## Computed density of states near the Fermi level, formation energy and Fermi velocity of crystals of three elements

We look at 19 crystals of three elements in this table. The density of states near the Fermi level, formation energy and Fermi velocity were calculated with PBEsol, using VASP 6.6.1.

```
crystal  structure  DOS within 0.2 eV of the Fermi level (states/eV per atom)  formation energy (eV/atom)  mean Fermi velocity (×10⁵ m/s)
Fe2AsCl      P-6m2                                                      0.955                      0.0427                           1.931
HfVN2         Imm2                                                      0.566                     −1.3922                           2.024
CuScO2       P-6m2                                                      0.256                     −2.0997                           2.144
La2InSi       Amm2                                                      1.008                     −0.5950                           2.297
LaMnAl2     P4/mmm                                                      0.908                     −0.1769                           2.674
Fe2NiPd       P3m1                                                      0.972                      0.0913                           2.944
Ti2HgSn       Pmmm                                                      0.780                     −0.2556                           3.146
TiCoCu2       Pmmm                                                      0.610                     −0.0403                           3.250
HfInRh2    Heusler                                                      0.838                     −0.7741                           3.405
ZrTaGe2     P4/mmm                                                      0.512                     −0.3663                           4.570
Al2CoCu       P4mm                                                      0.420                     −0.2250                           4.571
VWB2          Amm2                                                      0.442                     −0.7131                           4.728
TaPt2Mo       Pmm2                                                      0.477                     −0.5288                           5.113
InCuPd2      P-6m2                                                      0.185                     −0.0436                           5.177
TiWC2        P-6m2                                                      0.365                     −0.3765                           6.133
LaZnPt2     P4/mmm                                                      0.413                     −0.6699                           6.246
CaCuO2      P4/mmm                                                      0.175                     −1.8794                           6.715
LiAl2Pd    Heusler                                                      0.223                     −0.6501                          10.726
Zn2AgAu    Heusler                                                      0.235                     −0.1643                          14.307
```

The highest density of states near the Fermi level belongs to La2InSi (1.008 states/eV per atom). The lowest density of states near the Fermi level belongs to CaCuO2 (0.175 states/eV per atom). The Fermi velocity and the density of states near the Fermi level mostly move in opposite directions here. Where the Fermi velocity is higher, the density of states near the Fermi level is usually lower. Compare HfInRh2 with CuScO2. The Fermi velocity is 3.405 ×10⁵ m/s for HfInRh2 and 2.144 ×10⁵ m/s for CuScO2. By the tendency, you would expect the opposite of what we find: the density of states near the Fermi level of HfInRh2 is higher, 0.838 states/eV per atom against 0.256 states/eV per atom.